## Lanthanum vacancies: density of states near the Fermi level, defect formation energy, maximum shift of a host atom and outward shift of the neighbours

Collected here are 9 lanthanum vacancies together with their density of states near the Fermi level, defect formation energy, maximum shift of a host atom and outward shift of the neighbours, as calculated in the unnamed code with PBE.

<table>
<tr><th>crystal</th><th>crystal structure</th><th>defect</th><th>DOS within 0.4 eV of the Fermi level (states/eV per atom)</th><th>defect formation energy (eV)</th><th>max. shift of a host atom (Å)</th><th>mean outward shift of neighbours (Å)</th></tr>
<tr><td>LaB5C</td><td>P4mm</td><td>La vacancy, cell of 55 atoms</td><td>0.2</td><td>1.7</td><td>0.022</td><td>0.0</td></tr>
<tr><td>La2CuO4</td><td>Cmce</td><td>La vacancy, cell of 27 atoms</td><td>0.3</td><td>8.5</td><td>0.610</td><td>0.3</td></tr>
<tr><td>La2Au5Pd5</td><td>P-3m1</td><td>La vacancy, cell of 35 atoms</td><td>0.4</td><td>4.3</td><td>0.595</td><td>0.0</td></tr>
<tr><td>La6MgIn</td><td>Cm</td><td>La vacancy (site 4 of 6), cell of 23 atoms</td><td>1.4</td><td>1.6</td><td>0.284</td><td>−0.1</td></tr>
<tr><td>LaAs</td><td>rock salt</td><td>La vacancy, cell of 31 atoms</td><td>0.4</td><td>6.5</td><td>0.104</td><td>0.1</td></tr>
<tr><td>La4InGe4Sn</td><td>P4/m</td><td>La vacancy, cell of 29 atoms</td><td>0.5</td><td>3.3</td><td>0.103</td><td>0.0</td></tr>
<tr><td>LaSb</td><td>rock salt</td><td>La vacancy, cell of 31 atoms</td><td>0.4</td><td>2.9</td><td>0.036</td><td>0.0</td></tr>
<tr><td>LaRh3B2</td><td>P6/mmm</td><td>La vacancy, cell of 35 atoms</td><td>0.4</td><td>2.6</td><td>0.483</td><td>0.0</td></tr>
<tr><td>CaLaSn</td><td>P6_3/mmc</td><td>La vacancy, cell of 35 atoms</td><td>0.7</td><td>0.5</td><td>0.530</td><td>−0.1</td></tr>
</table>

At 8.5 eV, the defect formation energy of the La vacancy in La2CuO4 is the highest in the table. At the other end stands the La vacancy in CaLaSn, whose defect formation energy of 0.5 eV is the lowest. The defect formation energy and the outward shift of the neighbours largely go together: a higher defect formation energy usually comes with a larger outward shift of the neighbours.

We treat the defects as neutral, and their energies are taken relative to the pure elements with which atoms are exchanged.